### Lattice parameter a and net spin moment per atom for a set of crystals of space group P3_1

We calculated the lattice parameter a and net spin moment per atom of 6 crystals of space group P3_1 with PBE+U in VASP and give the results in the table. The column for mean atomic mass is taken from the formula alone.

\begin{tabular}{lrrr}
\hline
crystal & a (Å) & mean atomic mass (u) & net moment per atom (μB) \\
\hline
VFeOF5 & 5.32 & 27 & 0.2 \\
LaMnAlO5 & 7.27 & 38 & 0.4 \\
VAg2OF5 & 5.57 & 42 & 0.0 \\
LaCrBO5 & 7.12 & 35 & 0.2 \\
VCrO2F4 & 5.12 & 26 & 0.4 \\
Na2VOF5 & 5.46 & 23 & 0.0 \\
\hline
\end{tabular}

Sorting by mean atomic mass roughly sorts by lattice parameter a as well, in the same direction. Compare VFeOF5 and Na2VOF5: the mean atomic mass is 27 u for VFeOF5 and 23 u for Na2VOF5, while the lattice parameter a is 5.32 Å and 5.46 Å. So here the higher mean atomic mass goes with the smaller lattice parameter a. The lattice parameter a is largest for LaMnAlO5 (7.27 Å) and smallest for VCrO2F4 (5.12 Å).